We calculate the density, mean nearest-neighbour distance and effective electron mass of 8 crystals that contain aluminium with r2SCAN, running VASP, and collect the results in this table. The formula alone fixes the mean atomic mass, so this column is not a calculated result.

\begin{tabular}{lrrrr}
\hline
crystal & density (g/cm³) & mean atomic mass (u) & mean nearest-neighbour distance (Å) & electron mass (mₑ) \\
\hline
ZnAl2O4 (spinel) & 4.6 & 26 & 1.917 & 0.37 \\
YAl2CNO (R-3m) & 4.2 & 31 & 1.992 & 0.38 \\
AlGa2As3 (Cmc2\_1) & 4.8 & 65 & 2.451 & 0.18 \\
AlIn2BN4 (I-4) & 6.0 & 40 & 1.790 & 0.23 \\
BeAl2P2S (P-6m2) & 2.3 & 26 & 2.239 & 0.36 \\
YAlO3 (Imma) & 5.4 & 33 & 1.956 & 0.77 \\
AlInO3 (I4/mcm) & 6.4 & 38 & 1.935 & 0.25 \\
AlGa5SbAs5 (P2) & 5.1 & 73 & 2.473 & 0.06 \\
\hline
\end{tabular}

YAlO3 has the largest effective electron mass in the table, at 0.77 mₑ, and AlGa5SbAs5 has the smallest, at 0.06 mₑ. Crystals with a higher mean atomic mass mostly have a smaller effective electron mass.

YAlO3 breaks the pattern relative to BeAl2P2S. Its mean atomic mass is higher (33 u against 26 u), while its effective electron mass is larger (0.77 mₑ against 0.36 mₑ). The 4 crystals that contain oxygen have a mean effective electron mass of 0.44 mₑ. The others average 0.21 mₑ.